For 7 point defects in crystals that contain silver, the change in volume per atom and distance to the site's neighbours were calculated with PET-OMAD-S, using UPET. The table collects the results.

```
crystal       crystal structure                      defect  change in volume (%)  mean distance to neighbours (Å)
Ag2CO3                   P2_1/m  Si-doped, cell of 36 atoms                 1.330                           1.6177
AgO                    P4_2/mmc   F-doped, cell of 32 atoms                 1.135                           2.2418
TiAg                     P4/nmm                    12.5% Hf                 2.027                           2.8867
Ag2GeTeS2                  Imm2                      10% Cd                 1.047                           2.6147
In3Ag3Hg2Te8                P-4  Cd-doped, cell of 32 atoms                -0.061                           2.8072
Ag3AsS4                  Pmn2_1  Bi-doped, cell of 32 atoms                 2.566                           2.5062
LiAg2AsO4                 I-42m  Cd-doped, cell of 32 atoms                 0.656                           2.2575
```

The change in volume per atom ranges from -0.061 % for Cd-doped In3Ag3Hg2Te8 to 2.566 % for Bi-doped Ag3AsS4. Knowing the distance to the site's neighbours of a crystal here says little about its change in volume per atom.